Density, formation energy and volume per atom in a set of crystals that contain gallium

For 18 crystals that contain gallium the calculated density, formation energy and volume per atom are given below. The calculations used r2SCAN and were run in the unnamed code. The mean atomic mass is not a calculated result. It follows directly from the formula.

```
crystal	structure	density (g/cm³)	formation energy (eV/atom)	volume per atom (Å³)	mean atomic mass (u)
Al3GaIn2P6	P3m1	3.535	-0.55	22.2	47.2
GaIn2As2P5	R3m	4.318	-0.06	23.2	60.4
YSc3AlGaN6	C2	4.929	-1.56	11.4	33.7
Ga3As2P	P3m1	4.932	-0.47	21.9	65.0
Sc3Al3Ga2In3BN12	P3	4.955	-0.95	12.3	36.6
GaIn3As2P2	P-4m2	5.072	-0.39	25.6	78.2
LiGaTe2	P3m1	5.094	-0.51	27.0	83.0
Ga7BAs8	Pm	5.320	-0.36	21.4	68.6
Al4GaIn3	Pm	5.345	0.16	20.3	65.3
GaIn3Sb2AsP	Pm	5.398	-0.28	29.4	95.4
GaIn3Sb4	P-43m	5.576	-0.23	33.5	112.7
ScGa3O6	R-3	5.728	-2.48	10.1	35.0
Al2GaIn3N6	P31m	5.836	-0.59	13.1	46.0
Ga5InAs2N8	P-42m	5.852	0.00	12.9	45.3
Ga2InN3	P3m1	6.440	-0.39	12.7	49.4
ZnGa	P4/mmm	6.790	0.12	16.5	67.6
HfTiGa2As2	C2	8.473	-0.56	16.8	85.9
AlGaAu	half-Heusler	8.894	-0.35	18.3	97.9
```

On the whole, the mean atomic mass rises with the volume per atom: where the volume per atom is larger, the mean atomic mass is mostly higher too. The tendency does not hold for GaIn2As2P5 and HfTiGa2As2. Although GaIn2As2P5 has the larger volume per atom, 23.2 Å³ compared with 16.8 Å³, its mean atomic mass of 60.4 u is lower than the 85.9 u of HfTiGa2As2.